Values of maximum atomic spin moment, formation energy and volume per atom for a set of crystals of space group R-3m

Here are 13 crystals of space group R-3m with their maximum atomic spin moment, formation energy and volume per atom, calculated with PBE+U using VASP. The mean atomic mass in the table is not a calculated result. It follows directly from the formula.

| crystal | max. spin moment of an atom (μB) | formation energy (eV/atom) | mean atomic mass (u) | volume per atom (Å³) |
|---|---|---|---|---|
| Cs2LiV3F12 | 1.90 | -3.25 | 36.3 | 16.50 |
| Ba5Nb4MnO15 | 4.58 | -3.18 | 54.1 | 14.40 |
| Li2MgMn3O8 | 3.15 | -2.21 | 23.6 | 10.27 |
| Mn3Zn2InO8 | 3.92 | -1.90 | 38.5 | 11.71 |
| CsMn2O3 | 4.61 | -1.79 | 48.5 | 19.59 |
| Na4Fe3NiO8 | 4.24 | -1.69 | 27.9 | 10.86 |
| Li2Ni3ReO8 | 1.65 | -1.67 | 36.0 | 10.80 |
| NiCu5F8 | 1.83 | -1.51 | 37.7 | 13.01 |
| FeNi6O8 | 3.93 | -1.25 | 35.7 | 9.93 |
| Co3Cu3WO8 | 2.67 | -1.17 | 45.3 | 11.20 |
| Sr3Eu2Ga9 | 6.75 | -0.44 | 85.3 | 24.17 |
| Eu2Zn11Ga6 | 6.72 | -0.18 | 75.9 | 17.98 |
| EuOs12C6 | 6.67 | 0.68 | 131.9 | 12.84 |

- Sr3Eu2Ga9 has the largest maximum atomic spin moment in the table, at 6.75 μB, and Li2Ni3ReO8 the smallest, at 1.65 μB.
- On the whole, the mean atomic mass rises with the maximum atomic spin moment in this table.
- Compare Na4Fe3NiO8 with NiCu5F8. The maximum atomic spin moment of Na4Fe3NiO8 is larger (4.24 μB against 1.83 μB), and still its mean atomic mass of 27.9 u is lower than that of NiCu5F8, which is 37.7 u.
- Likewise, Li2MgMn3O8 has a larger maximum atomic spin moment than Li2Ni3ReO8, 3.15 μB against 1.65 μB, but a lower mean atomic mass, 23.6 u against 36.0 u.
- Although Sr3Eu2Ga9 and EuOs12C6 are nearly matched in maximum atomic spin moment (6.75 μB and 6.67 μB), their mean atomic mass is quite different, 85.3 u for Sr3Eu2Ga9 and 131.9 u for EuOs12C6.
- Averaged over the 3 crystals that contain europium, the maximum atomic spin moment comes to 6.71 μB. For the rest it is 3.25 μB.